Calculated formation energy, density and volume per atom for crystals that contain boron

In this exercise we look at 10 crystals that contain boron. For each one, the formation energy, density and volume per atom were calculated with PBE+D3(BJ), using SIESTA 5.4.2.

| crystal | structure | formation energy (eV/atom) | density (g/cm³) | volume per atom (Å³) |
|---|---|---|---|---|
| NaBF4 | Cmcm | -3.08 | 2.55 | 11.92 |
| B3PN2 | Imm2 | -0.76 | 3.30 | 7.67 |
| B3P2N | Imm2 | -0.52 | 3.13 | 9.57 |
| Zn6AlGa2BN8 | P1 | -0.29 | 4.77 | 13.19 |
| Zn3GaBN4 | Cc | -0.21 | 5.00 | 12.27 |
| Ga4BAs5 | R3m | -0.15 | 5.12 | 21.55 |
| InBSbP | R3m | 0.12 | 5.26 | 21.97 |
| InBAsP | R3m | 0.12 | 4.90 | 19.60 |
| Ga3B3Sb4As2 | Cm | 0.15 | 5.66 | 21.49 |
| GaBAsN | P-6m2 | 0.16 | 4.12 | 17.09 |

- Reading down the volume per atom column, InBSbP has the largest value at 21.97 Å³, and B3PN2 has the smallest at 7.67 Å³.
- There is a clear tendency here: where the volume per atom is larger, the density is usually higher too.
- Compare NaBF4 and B3PN2. NaBF4 has the larger volume per atom, 11.92 Å³ against 7.67 Å³. But its density, 2.55 g/cm³, is lower than the 3.30 g/cm³ of B3PN2.
- Recall that density is mean atomic mass over volume per atom. In u and Å³ this ratio needs a factor of 1.6605 to come out in g/cm³.
- The 5 crystals that contain nitrogen have a mean volume per atom of 11.96 Å³. For the others, the mean is 19.31 Å³.